The table below lists the outward shift of the neighbours, density of states near the Fermi level and maximum shift of a host atom of 20 platinum vacancies in crystals that contain platinum, calculated with PBEsol in the unnamed plane-wave code.

| crystal | crystal structure | defect | mean outward shift of neighbours (Å) | DOS within 0.4 eV of the Fermi level (states/eV per atom) | max. shift of a host atom (Å) |
|---|---|---|---|---|---|
| FeNi6Pt | Fm-3m | Pt vacancy, cell of 31 atoms | -0.055 | 1.17 | 0.055 |
| TiPtSi2 | Pm | Pt vacancy (next to 4 Pt and 6 Si), cell of 31 atoms | -0.073 | 0.64 | 0.201 |
| Ni5Pt2IrSi8 | Pm | Pt vacancy (next to 1 Ir, 2 Ni, 1 Pt and 6 Si), cell of 31 atoms | -0.074 | 0.28 | 0.203 |
| Pt8Si3Ge | P2/m | Pt vacancy (next to 1 Ge, 6 Pt and 3 Si), cell of 23 atoms | -0.052 | 0.32 | 0.240 |
| MnPt7 | Fm-3m | Pt vacancy (site 1 of 3), cell of 31 atoms | -0.059 | 1.07 | 0.063 |
| PtTe2 | CdI2 type | Pt vacancy, cell of 26 atoms | 0.128 | 0.43 | 0.128 |
| MnNi9Pt2 | Cmmm | Pt vacancy, cell of 23 atoms | -0.057 | 1.37 | 0.074 |
| Ti2Al2Cu2PtIr | P-4m2 | Pt vacancy, cell of 31 atoms | -0.077 | 0.60 | 0.091 |
| PtSn4 | Ccce | Pt vacancy, cell of 29 atoms | -0.092 | 0.40 | 0.124 |
| Al7AgPt5Ru2 | R3m | Pt vacancy (site 5 of 5), cell of 44 atoms | 0.062 | 0.55 | 1.439 |
| HfPtSi2 | Pmn2_1 | Pt vacancy, cell of 31 atoms | -0.049 | 0.35 | 0.119 |
| Fe12PdPt3 | I4/mmm | Pt vacancy (site 2 of 2), cell of 31 atoms | -0.069 | 1.19 | 0.078 |
| Sc4GaPt3 | R-3m | Pt vacancy (8-fold site), cell of 31 atoms | -0.031 | 0.66 | 0.088 |
| NiPt3Si4 | Pm | Pt vacancy (site 3 of 3), cell of 31 atoms | -0.096 | 0.27 | 0.245 |
| MnFeNiPt | P4mm | Pt vacancy, cell of 31 atoms | -0.050 | 0.94 | 0.060 |
| ThPt2Si2 | Immm | Pt vacancy, −1.2% biaxial strain in the (100) plane, cell of 24 atoms | -0.075 | 0.48 | 0.121 |
| PtRh | R-3m | Pt vacancy, cell of 31 atoms | -0.054 | 1.51 | 0.086 |
| NiPd2PtSi4 | Pm | Pt vacancy (site 1 of 2), cell of 31 atoms | -0.111 | 0.30 | 0.277 |
| NbPt2Si3 | Pmc2_1 | Pt vacancy (10-fold site), cell of 23 atoms | -0.052 | 0.36 | 0.192 |
| Al3NiPt | Cm | Pt vacancy, −0.5% biaxial strain in the (11-20) plane, cell of 29 atoms | -0.043 | 0.27 | 0.126 |

Crystals with a larger maximum shift of a host atom tend to have a lower density of states near the Fermi level, although the relation is not strict. Compared with the Pt vacancy in Al3NiPt, the Pt vacancy in Al7AgPt5Ru2 has the larger maximum shift of a host atom (1.439 Å against 0.126 Å) and nevertheless the higher density of states near the Fermi level (0.55 states/eV per atom against 0.27 states/eV per atom), contrary to the tendency. Another case of this kind concerns the Pt vacancy in TiPtSi2 and the Pt vacancy in HfPtSi2. Of the two, the Pt vacancy in TiPtSi2 has the larger maximum shift of a host atom, 0.201 Å as opposed to 0.119 Å, whereas its density of states near the Fermi level is higher: 0.64 states/eV per atom against 0.35 states/eV per atom for the Pt vacancy in HfPtSi2.